# Crystals of two elements compared by elastic constant C44 and volume per atom

The table lists elastic constant C44 and volume per atom for 19 crystals of two elements, all calculated with MACE-MPA-0 in MACE.

| crystal | C44 (GPa) | volume per atom (Å³) |
|---|---|---|
| BN (zinc blende) | 354 | 6.0 |
| NiRu (P4/mmm) | 160 | 12.5 |
| Co3Rh (Cu3Au type) | 136 | 12.0 |
| NbMo3 (R-3m) | 133 | 16.3 |
| CuRu (P4/mmm) | 113 | 13.0 |
| Co3Au (Cu3Au type) | 113 | 12.7 |
| Ta5Co11 (P4mm) | 107 | 12.8 |
| Sc2O3 (P-3m1) | 100 | 11.3 |
| NiMo3 (Pm-3n) | 75 | 14.7 |
| MoO2 (P4_2/mnm) | 67 | 12.2 |
| Al2Au (antifluorite) | 58 | 18.5 |
| TaSi (rock salt) | 52 | 16.3 |
| NiAu3 (Cu3Au type) | 47 | 16.3 |
| TiAg3 (Cu3Au type) | 37 | 17.9 |
| NbMo4 (I4/mmm) | 34 | 16.5 |
| Si11Pb (P3m1) | 30 | 21.9 |
| BaMg4 (I4/mmm) | 15 | 32.1 |
| GeTe (R3m) | 14 | 28.6 |
| Ba4Sb3 (I-43d) | 3 | 43.5 |

At the top of the range, BN reaches an elastic constant C44 of 354 GPa. At the bottom stands Ba4Sb3 with 3 GPa. Crystals with a higher elastic constant C44 mostly have a smaller volume per atom, though not without exceptions.

Compare NbMo3 with MoO2: NbMo3 has the higher elastic constant C44, 133 GPa against 67 GPa, and still its volume per atom (16.3 Å³) is larger than that of MoO2 (12.2 Å³). Likewise, NiRu has a higher elastic constant C44 than Sc2O3 (160 GPa vs. 100 GPa), and still the volume per atom of NiRu, 12.5 Å³, is larger than that of Sc2O3, 11.3 Å³.